**Results for crystals of two elements: minimum direct gaps**

Using VASP 6.6.1 and B3LYP, we obtained the minimum direct gaps of 7 crystals of two elements, listed in the table that follows. The geometries used throughout were relaxed beforehand with HSE06+D3, a different method from the one used for the properties. We include the mean atomic mass for reference. It is obtained from the formula, not computed.

| crystal | mean atomic mass (u) | minimum direct gap (eV) |
|---|---|---|
| InSe (P6_3/mmc) | 96.9 | 1.5 |
| HgCl2 (CdI2 type) | 90.5 | 3.7 |
| Te2C (Pnma) | 89.1 | 2.2 |
| As2Se3 (C2/m) | 77.4 | 1.5 |
| Se2C (Pnma) | 56.7 | 3.7 |
| CS2 (Pnma) | 25.4 | 4.7 |
| CO2 (Pnma) | 14.7 | 8.6 |

As a rule, though not a strict one, the minimum direct gap decreases as the mean atomic mass increases. One exception is given by HgCl2 and As2Se3: the mean atomic mass is higher for HgCl2 (90.5 u) than for As2Se3 (77.4 u), while the minimum direct gap is larger for HgCl2 (3.7 eV) than for As2Se3 (1.5 eV). The 3 crystals that contain selenium have a mean minimum direct gap of 2.2 eV, compared with 4.8 eV for the rest.